Calculations with MACE-MPA-0+D3(BJ) in MACE provided the elastic constant C12, elastic constant C33 and transverse speed of sound of 10 crystals that contain oxygen, which are summarized in the table below.

\begin{tabular}{lrrrr}
\hline
crystal & structure & C12 (GPa) & C33 (GPa) & transverse speed of sound (km/s) \\
\hline
YAlO3 & R-3 & 150.8 & 301 & 3.87 \\
ScAlIn2O6 & P-6m2 & 149.5 & 266 & 3.56 \\
Mg2SiGeO6 & R3 & 135.3 & 333 & 5.09 \\
YGaO3 & R32 & 133.9 & 219 & 3.34 \\
Mg2ZnCdO4 & R3m & 105.7 & 295 & 3.65 \\
YGaCO & P6\_3mc & 89.9 & 242 & 3.50 \\
SrZrO3 & P4/mbm & 88.8 & 352 & 4.11 \\
Li2NbSbO6 & R-3 & 63.4 & 241 & 4.31 \\
RbKSn2O3 & R-3m & 20.6 & 34 & 2.07 \\
Al4As3PO16 & I-4 & 1.4 & 49 & 2.65 \\
\hline
\end{tabular}

Of all entries, RbKSn2O3 shows the lowest transverse speed of sound, 2.07 km/s, and Mg2SiGeO6 the highest, 5.09 km/s. There is a general tendency for the transverse speed of sound to be higher in crystals whose elastic constant C33 is higher. Not every pair follows the rule. For Mg2ZnCdO4 the elastic constant C33 is 295 GPa and for Li2NbSbO6 it is 241 GPa, yet the transverse speed of sound of Mg2ZnCdO4 (3.65 km/s) is lower than that of Li2NbSbO6 (4.31 km/s).